Calculated maximum atomic spin moments of crystals that contain boron

For a first look at crystals that contain boron, the table shows the maximum atomic spin moments of 6 of them, as calculated with LDA in CP2K. A different method, PBE, was used earlier to relax the crystal structures. The mean atomic mass is worked out from the formula, not from the calculations.

| crystal | structure | mean atomic mass (u) | max. spin moment of an atom (μB) |
|---|---|---|---|
| FeCoNi2B2 | Fmm2 | 42.30 | 2.223 |
| Fe5Ni3B4 | Pm | 41.55 | 2.220 |
| Fe3CoB2 | Fmm2 | 41.35 | 2.116 |
| Fe7NiB4 | Amm2 | 41.07 | 2.216 |
| FeCoNi4B6 | Cm | 34.53 | 0.778 |
| FeCoB2 | P2_1/m | 34.10 | 1.181 |

The largest maximum atomic spin moment belongs to FeCoNi2B2 (2.223 μB), and the smallest to FeCoNi4B6 (0.778 μB). Crystals with a higher mean atomic mass mostly have a larger maximum atomic spin moment as well. The trend is not followed by Fe3CoB2 and Fe7NiB4. The mean atomic mass of Fe3CoB2 is higher (41.35 u, against 41.07 u for Fe7NiB4), while the maximum atomic spin moment of Fe3CoB2, at 2.116 μB, is smaller than the 2.216 μB of Fe7NiB4.